**Computed minimum direct gaps, crystals that contain tantalum**

I ran PBE0@PBE calculations in GPAW 26.7.0 for 8 crystals that contain tantalum and collected their minimum direct gaps in the table below. Before these calculations I had relaxed all crystal structures with PBEsol. Mean atomic mass is taken from the formula and is not an output of the runs.

| crystal | structure | mean atomic mass (u) | minimum direct gap (eV) |
|---|---|---|---|
| KLiTa2O6 | R3 | 50.4 | 5.3 |
| TaNbO5 | Pmm2 | 50.6 | 5.2 |
| Ba2TaAlO6 | Fm-3m | 57.9 | 6.2 |
| TaNbAg2O6 | R3 | 58.6 | 4.5 |
| KLiTa2S6 | R3 | 60.0 | 2.1 |
| Ta2O5 | Cmmm | 63.1 | 5.2 |
| Ta2BiPSe4O4 | Cm | 81.8 | 3.0 |
| KLiTa2Se6 | R3 | 88.2 | 1.4 |

I get the largest minimum direct gap for Ba2TaAlO6, at 6.2 eV, and the smallest minimum direct gap for KLiTa2Se6, at 1.4 eV. Sorting by mean atomic mass roughly reverses the order by minimum direct gap, since higher mean atomic masses tend to come with smaller minimum direct gaps. One pair that does not fit is Ta2O5 (mean atomic mass 63.1 u, minimum direct gap 5.2 eV) and TaNbAg2O6 (mean atomic mass 58.6 u, minimum direct gap 4.5 eV). The mean atomic mass of Ta2O5 is higher, and still its minimum direct gap is larger.